Computed density of states near the Fermi level, volume per atom and lattice parameter c for crystals of space group Pnnm

The following table holds density of states near the Fermi level, volume per atom and lattice parameter c of 19 crystals of space group Pnnm, as computed with PBE in GPAW 26.7.0. The column of mean atomic mass comes from the chemical formula alone.

| crystal | mean atomic mass (u) | DOS within 0.2 eV of the Fermi level (states/eV per atom) | volume per atom (Å³) | c (Å) |
|---|---|---|---|---|
| NiPb2 | 157.7 | 0.578 | 24.2 | 3.62 |
| Ge2Sn | 88.0 | 0.480 | 24.2 | 3.13 |
| AgAs2 | 85.9 | 0.254 | 23.1 | 4.52 |
| NiSb2 | 100.7 | 0.431 | 21.5 | 3.89 |
| CuSe2 | 73.8 | 0.497 | 20.0 | 3.81 |
| VSe2 | 69.6 | 0.426 | 19.5 | 3.40 |
| SiGe2 | 57.8 | 0.342 | 18.7 | 2.94 |
| CuAs2 | 71.1 | 0.431 | 18.4 | 3.86 |
| PtGe2 | 113.4 | 0.370 | 18.2 | 2.99 |
| CoSe2 | 72.3 | 0.720 | 17.3 | 3.64 |
| CuS2 | 42.6 | 0.448 | 16.8 | 3.64 |
| CoAs2 | 69.6 | 0.339 | 15.7 | 3.12 |
| NiP2 | 40.2 | 0.254 | 14.0 | 3.49 |
| TaMoN2 | 76.2 | 0.461 | 10.5 | 2.92 |
| WMoN2 | 77.0 | 0.440 | 10.1 | 2.85 |
| RuMoN2 | 56.3 | 0.779 | 9.9 | 2.87 |
| Co2C | 43.3 | 0.937 | 9.2 | 2.88 |
| RuB4 | 28.9 | 0.243 | 8.2 | 3.12 |
| FeB4 | 19.8 | 0.346 | 7.2 | 3.01 |

Comparing the mean atomic mass with the density of states near the Fermi level across the table reveals no clear pattern.

Volumes from PBE usually come out slightly larger than measured ones, which makes the densities slightly too low.